This page collects calculated effective hole mass, effective electron mass and band gap for 9 crystals that contain aluminium. The calculations used r2SCAN in VASP 6.6.1. We did not relax the structures again here. They had already been relaxed with PBE. The mean atomic mass follows directly from each formula.

```
crystal    structure  mean atomic mass (u)  hole mass (mₑ)  electron mass (mₑ)  band gap (eV)
Ga3AlAs4        Amm2                  67.0           0.122                0.05            0.8
Al6GaSb7         R3m                  77.4           0.166                0.09            0.9
AlInS3      P6_3/mmc                  47.6           0.916                0.17            1.6
ScAlGa2N4       P3m1                  33.4           0.599                0.24            2.8
Al3InN4        P-6m2                  31.5           0.578                0.24            2.6
Al3InN4         P3m1                  31.5           0.744                0.28            1.7
Al3Ga2BN6       P3m1                  26.3           0.678                0.29            3.3
Al2GaBN4        P3m1                  23.8           0.663                0.34            3.7
ScAlGaBP4         P1                  34.5           0.768                0.41            1.1
```

The band gap ranges from 0.8 eV for Ga3AlAs4 to 3.7 eV for Al2GaBN4. Crystals with a higher mean atomic mass mostly have a smaller band gap. The tendency does not hold for ScAlGa2N4 compared with Al3InN4 (P3m1). ScAlGa2N4 has the higher mean atomic mass, 33.4 u against 31.5 u. Its band gap of 2.8 eV is still larger than the 1.7 eV of Al3InN4 (P3m1). The mean band gap is 2.8 eV for the 5 crystals that contain nitrogen. It is 1.1 eV for all other entries. Whether each of these crystals can be made is an open question here. These calculations do not answer it. Some have never been made.